## Crystals that contain tellurium compared by bulk modulus, elastic constant C44, elastic constant C11 and Debye temperature

Calculated with SevenNet-l3i5 in SevenNet 0.13.0, the bulk modulus, elastic constant C44, elastic constant C11 and Debye temperature of 10 crystals that contain tellurium are collected in the table below.

| crystal | bulk modulus (GPa) | C44 (GPa) | C11 (GPa) | elastic Debye temperature (K) |
|---|---|---|---|---|
| MgTe (wurtzite) | 31.4 | 10.4 | 46.0 | 177 |
| ZnCd2HgTe4 (P3m1) | 35.7 | 11.3 | 51.9 | 149 |
| AlCdBiTe (R3m) | 36.3 | 9.0 | 51.7 | 141 |
| ZnTe (wurtzite) | 44.0 | 15.9 | 69.3 | 199 |
| Mg4TeSeS2 (P3m1) | 44.7 | 16.0 | 71.8 | 277 |
| ScCuTe2 (P3m1) | 57.3 | 16.1 | 85.3 | 194 |
| CrCoTe2 (P-3m1) | 83.1 | 36.5 | 118.6 | 249 |
| Ba2MgTeO6 (Fm-3m) | 105.9 | 88.0 | 176.6 | 465 |
| Li2SnTeO6 (R3) | 121.6 | 87.6 | 217.2 | 567 |
| Zn3TeO6 (R3) | 140.4 | 24.0 | 237.2 | 359 |

By and large, bulk modulus increases along with elastic constant C11 across these crystals. Compare ZnCd2HgTe4 with AlCdBiTe. The elastic constant C11 of ZnCd2HgTe4 is higher (51.9 GPa against 51.7 GPa), yet its bulk modulus (35.7 GPa) is lower than that of AlCdBiTe (36.3 GPa). Elastic constant C11 ranges from 46.0 GPa for MgTe up to 237.2 GPa for Zn3TeO6.